# Calculated density and volume per atom of crystals that contain selenium

The following data cover 8 crystals that contain selenium. Their density and volume per atom were calculated with PBE, using VASP. The mean atomic mass is not a calculated result but follows from the formula.

```
crystal      structure  density (g/cm³)  mean atomic mass (u)  volume per atom (Å³)
NaLiNbSe2         P3m1             4.19                    56                 22.27
Mg5Hg3Se4S4        R3m             4.59                    73                 26.37
La2SeO2          P-3m1             6.18                    78                 20.90
Sr2TiNbSe6      P4/mmm             5.02                    79                 26.11
Ba2Zr2Se5S        Amm2             5.12                    88                 28.68
Cd3Hg2SeS4         R3m             5.78                    95                 27.18
Cd6Te3SeS2        P31m             5.25                   100                 31.61
HfAg2PbSe4         I-4             6.18                   115                 30.83
```

- Crystals with a higher density tend to have a higher mean atomic mass as well.
- The tendency does not hold for La2SeO2 and Cd6Te3SeS2. Here the crystal with the higher density, La2SeO2 (6.18 g/cm³ against 5.25 g/cm³), has the lower mean atomic mass (78 u against 100 u).
- With a volume per atom of 31.61 Å³ against 20.90 Å³ for La2SeO2, Cd6Te3SeS2 ends up the less dense of the pair despite its heavier atoms. Because density is mean atomic mass divided by volume per atom, the extra room accounts for this entirely.